This table gives calculated values, not measured ones: the distance to the site's neighbours and change in volume per atom of 11 point defects in crystals that contain germanium, obtained with PBEsol in VASP 6.6.1.

<table>
<tr><th>crystal</th><th>crystal structure</th><th>defect</th><th>mean distance to neighbours (Å)</th><th>change in volume (%)</th></tr>
<tr><td>PdPtGe</td><td>Pm</td><td>16.7% Zn</td><td>2.7528</td><td>-0.089</td></tr>
<tr><td>Ge3Sn2</td><td>Cm</td><td>12.5% In</td><td>2.7399</td><td>-0.525</td></tr>
<tr><td>GeSnSeS</td><td>R3m</td><td>14.3% P</td><td>2.7088</td><td>-2.419</td></tr>
<tr><td>Si3Ge</td><td>P-4m2</td><td>Sb-doped, cell of 32 atoms</td><td>2.5762</td><td>1.146</td></tr>
<tr><td>Si5GeSn4</td><td>R3m</td><td>20% P</td><td>2.4764</td><td>-0.395</td></tr>
<tr><td>Si13Ge3</td><td>Cm</td><td>Al-doped, cell of 32 atoms</td><td>2.4320</td><td>0.706</td></tr>
<tr><td>SiGe</td><td>zinc blende</td><td>Co-doped, cell of 32 atoms</td><td>2.2837</td><td>-0.895</td></tr>
<tr><td>Si3Ge2C</td><td>P3m1</td><td>25% P</td><td>2.2795</td><td>-3.637</td></tr>
<tr><td>Si11Ge</td><td>P-4m2</td><td>9.09% B</td><td>2.1117</td><td>-7.146</td></tr>
<tr><td>Si7Ge3C4</td><td>Imm2</td><td>25% N</td><td>2.0650</td><td>1.301</td></tr>
<tr><td>Si2Ge2SnC</td><td>P3m1</td><td>B-doped, cell of 24 atoms</td><td>1.9688</td><td>0.705</td></tr>
</table>

The change in volume per atom does not follow the distance to the site's neighbours in any clear way here.